The surface energy, band gap and ionisation energy of films with (11-20) faces

We calculated the surface energy, band gap and ionisation energy of 9 films with (11-20) faces with PBEsol, using ABINIT, and collect the results here.

\begin{tabular}{lrrrrr}
\hline
crystal & crystal structure & film & surface energy (J/m²) & band gap (eV) & ionisation energy (eV) \\
\hline
Al2O3(11-20) & R-3 & 7.2 Å & 1.9 & 3.578 & 7.30 \\
InGaZnO4(11-20) & R3m & 6.6 Å & 1.1 & 1.586 & 6.38 \\
LiAlS2(11-20) & P3m1 & 7.5 Å & 0.3 & 2.680 & 6.19 \\
ZnHgO2(11-20) & P3m1 & 5.0 Å & 0.5 & 1.509 & 6.13 \\
LiAlO2(11-20) & R-3m & 8.4 Å & 2.2 & 3.529 & 5.85 \\
InAlN2(11-20) & P3m1 & 5.0 Å & 1.7 & 0.704 & 5.24 \\
AlB2Sb2As(11-20) & P3m1 & 7.6 Å & 1.0 & 0.375 & 4.88 \\
TiSiC2(11-20) & R3m & 6.3 Å & 2.1 & 0.763 & 4.31 \\
K4HgP2(11-20) & R-3m & 8.4 Å & 0.3 & 0.401 & 2.81 \\
\hline
\end{tabular}

Of all the crystals listed, Al2O3(11-20) has the highest ionisation energy (7.30 eV) and K4HgP2(11-20) the lowest (2.81 eV). There is a tendency for the band gap and the ionisation energy to rise together, so a larger band gap usually comes with a higher ionisation energy. One exception is LiAlO2(11-20), with a band gap of 3.529 eV and an ionisation energy of 5.85 eV, compared with InGaZnO4(11-20), with a band gap of 1.586 eV and an ionisation energy of 6.38 eV. Its band gap is larger, but its ionisation energy is lower. Taking only the 4 crystals that contain oxygen, the mean ionisation energy is 6.42 eV. The remaining crystals average 4.69 eV.